**Results for crystals that contain tellurium: band gap, Debye temperature, elastic constant C44 and c-axis lattice thermal conductivity at 300 K**

This table collects calculated band gap, Debye temperature, elastic constant C44 and c-axis lattice thermal conductivity at 300 K for 6 crystals that contain tellurium, obtained with PBEsol in VASP 6.6.1.

```
crystal,structure,band gap (eV),elastic Debye temperature (K),C44 (GPa),c-axis lattice thermal conductivity at 300 K (W/(m K))
Sr2CaTe3,P-3m1,1.47,221,30.84,5.98
TeO3,R-3c,1.31,577,164.00,62.86
InAgHg2Te4,I-42m,0.00,148,20.49,1.50
TlAgHg2Te4,I-42m,0.00,138,19.36,1.62
Zn2HgTe3,I-4m2,0.39,186,27.28,1.46
Mg2Zn2CdTe5,I-4m2,1.33,190,20.42,3.71
```

The highest elastic constant C44 in the table belongs to TeO3 (164.00 GPa), the lowest to TlAgHg2Te4 (19.36 GPa). Crystals with a higher Debye temperature mostly have a higher elastic constant C44 as well, though not without exception. Compare Mg2Zn2CdTe5 and InAgHg2Te4: the Debye temperature is 190 K for Mg2Zn2CdTe5 and 148 K for InAgHg2Te4, yet the elastic constant C44 of Mg2Zn2CdTe5, 20.42 GPa, is lower than that of InAgHg2Te4, 20.49 GPa. Band gaps calculated with PBEsol are usually smaller than measured ones.